Calculations with PBEsol in the unnamed plane-wave code provide the change in volume per atom and distance to the site's neighbours of the 9 phosphorus-doped crystals gathered in the table below.

| crystal | crystal structure | defect | change in volume (%) | mean distance to neighbours (Å) |
|---|---|---|---|---|
| MnHg2S3 | I-4m2 | P-doped, cell of 24 atoms | −1.252 | 2.373 |
| Ge3Sn | P6_3mc | P-doped, cell of 32 atoms | −0.222 | 2.528 |
| YB4 | P4/mbm | P-doped, cell of 40 atoms | 2.518 | 1.886 |
| InSe | Pnnm | P-doped, cell of 32 atoms | −2.522 | 2.581 |
| Pb2TeSe | P-1 | P-doped, cell of 32 atoms | −1.225 | 2.923 |
| La2CuO4 | I4/mmm | P-doped, cell of 35 atoms | 3.612 | 2.209 |
| CaZrS3 | Pnma | P-doped, cell of 40 atoms | −0.467 | 2.576 |
| SiGe4 | R-3m | P-doped, cell of 70 atoms | 0.405 | 2.425 |
| SiGe7 | P3m1 | P-doped, cell of 72 atoms | −0.014 | 2.398 |

Of the crystals listed, P-doped Pb2TeSe has the largest distance to the site's neighbours, 2.923 Å, and P-doped YB4 the smallest, at 1.886 Å. The distance to the site's neighbours broadly moves against the change in volume per atom, so that crystals whose change in volume per atom is larger tend to have a distance to the site's neighbours that is smaller. A departure from this tendency is seen for P-doped Ge3Sn and P-doped MnHg2S3. Of the two, P-doped Ge3Sn has the larger change in volume per atom, −0.222 % compared with −1.252 %, whereas its distance to the site's neighbours, 2.528 Å, is larger than the 2.373 Å of P-doped MnHg2S3.